### Longitudinal speed of sound, transverse speed of sound and elastic constant C33 of crystals of two elements

I ran PBEsol calculations in ABINIT for 9 crystals of two elements, and the table gives the resulting longitudinal speed of sound, transverse speed of sound and elastic constant C33.

| crystal | structure | longitudinal speed of sound (km/s) | transverse speed of sound (km/s) | C33 (GPa) |
|---|---|---|---|---|
| SiC | P-6m2 | 11.603 | 7.2 | 535 |
| Mg3P2 | P-3m1 | 6.685 | 3.6 | 104 |
| ZrO2 | P4_2/nmc | 6.897 | 3.5 | 313 |
| Sc4C3 | R-3m | 7.352 | 3.5 | 177 |
| LiF | wurtzite | 6.150 | 3.1 | 67 |
| ZnO | wurtzite | 5.899 | 2.7 | 216 |
| MgSe | wurtzite | 4.619 | 2.2 | 69 |
| LiBr | wurtzite | 3.134 | 1.4 | 29 |
| LiI | wurtzite | 2.513 | 1.1 | 24 |

Crystals with a higher longitudinal speed of sound mostly had a higher elastic constant C33 as well. One exception was Mg3P2: its longitudinal speed of sound was higher than that of ZnO (6.685 km/s against 5.899 km/s), yet its elastic constant C33 was lower (104 GPa against 216 GPa). Of all the crystals in the table, SiC came out with the highest elastic constant C33, 535 GPa, while LiI came out with the lowest elastic constant C33, 24 GPa.